Ionisation energy, band gap, effective electron mass and effective hole mass of single layers

We calculated ionisation energy, band gap, effective electron mass and effective hole mass for 14 single layers with r2SCAN, running VASP. The values follow.

| crystal | ionisation energy (eV) | band gap (eV) | electron mass (mₑ) | hole mass (mₑ) |
|---|---|---|---|---|
| CaH2O2 | 5.2 | 4.5 | 0.758 | 1.352 |
| MgH2O2 | 4.8 | 4.0 | 0.768 | 1.140 |
| ZnPbCl6 | 8.4 | 2.1 | 1.793 | 3.797 |
| SiAs | 5.7 | 2.0 | 0.244 | 0.437 |
| NiH2O2 | 2.9 | 1.9 | 0.714 | 1.163 |
| Zn3SiPb2Cl18 | 8.1 | 1.8 | 1.826 | 3.519 |
| Pb8Se5S3 | 4.6 | 1.8 | 0.156 | 0.167 |
| Zn3Si2PbCl18 | 8.0 | 1.8 | 2.291 | 2.451 |
| ZrS3 | 6.3 | 1.5 | 0.554 | 0.639 |
| W2MoTe2Se2S2 | 5.3 | 1.5 | 0.391 | 0.476 |
| Ge6Pb2Se5S3 | 5.1 | 1.3 | 0.454 | 0.483 |
| HfSe2 | 5.9 | 1.0 | 0.369 | 0.198 |
| ZrHf3Se5S3 | 6.1 | 1.0 | 0.371 | 0.212 |
| TiSn3S8 | 6.8 | 0.8 | 0.452 | 0.347 |

Effective hole mass and effective electron mass tend to rise together in this table. ZnPbCl6 and Zn3Si2PbCl18 go against this tendency. The effective hole mass of ZnPbCl6 is 3.797 mₑ and that of Zn3Si2PbCl18 is 2.451 mₑ, but the effective electron mass of ZnPbCl6, 1.793 mₑ, is smaller than that of Zn3Si2PbCl18, 2.291 mₑ. Effective electron mass values of 0.244 mₑ for SiAs and 0.371 mₑ for ZrHf3Se5S3 give another exception: the effective electron mass of SiAs is smaller, although its effective hole mass is larger (0.437 mₑ against 0.212 mₑ).